**Table of Fermi velocity and density of states near the Fermi level for crystals of three elements**

For 6 crystals of three elements, the Fermi velocity and density of states near the Fermi level were calculated with LDA using FLEUR, and the results are given in the following table. Prior to these calculations, r2SCAN+rVV10 had been used to relax the crystal structures. The mean atomic mass did not come from the calculations. It was obtained directly from the formula of each crystal.

| crystal | mean Fermi velocity (×10⁵ m/s) | DOS within 0.2 eV of the Fermi level (states/eV per atom) | mean atomic mass (u) |
|---|---|---|---|
| SnBiBr (P3m1) | 7.79 | 0.436 | 136 |
| CdPbSe2 (P4mm) | 5.90 | 0.170 | 119 |
| SnSbBr (P3m1) | 3.09 | 0.363 | 107 |
| Ge2PbC (P3m1) | 6.84 | 0.483 | 91 |
| InBN2 (P3m1) | 2.90 | 0.606 | 38 |
| ZnSiN2 (P-6m2) | 5.17 | 0.277 | 30 |

Knowing the density of states near the Fermi level of a crystal in this table gave little indication of its mean atomic mass. The density of states near the Fermi level ranged from 0.170 states/eV per atom for CdPbSe2 to 0.606 states/eV per atom for InBN2.